## Calculated densities of states near the Fermi level of crystals that contain barium

This table contains calculated densities of states near the Fermi level for 10 crystals that contain barium. Method: PBEsol. Program: Quantum ESPRESSO. The mean atomic mass follows directly from the formula of each crystal and is not a result of the calculations.

| crystal | mean atomic mass (u) | DOS within 0.2 eV of the Fermi level (states/eV per atom) |
|---|---|---|
| BaPt5 (P6/mmm) | 185.46 | 0.60 |
| BaNiIr2 (R3m) | 145.12 | 1.05 |
| BaHfSb2 (I4/mmm) | 139.84 | 0.83 |
| BaIr2P2 (I4/mmm) | 116.74 | 0.52 |
| BaRu2Sb2S (P4/mmm) | 102.51 | 0.86 |
| BaTaS3 (P6_3/mmc) | 82.89 | 0.29 |
| BaFeCoAs2 (I-4m2) | 80.39 | 0.54 |
| BaMgGe (P4/nmm) | 78.09 | 0.12 |
| Ba2Si3Ge (Imm2) | 71.92 | 0.32 |
| Ba2TiVO6 (P4/mmm) | 46.95 | 0.26 |

The table shows a tendency for the mean atomic mass to be higher in crystals whose density of states near the Fermi level is higher. The tendency does not hold in every case. Compare BaRu2Sb2S and BaPt5: the former has the higher density of states near the Fermi level (0.86 states/eV per atom against 0.60 states/eV per atom), but its mean atomic mass is lower (102.51 u against 185.46 u). Of all entries, BaNiIr2 has the highest density of states near the Fermi level, 1.05 states/eV per atom, and BaMgGe the lowest density of states near the Fermi level, 0.12 states/eV per atom.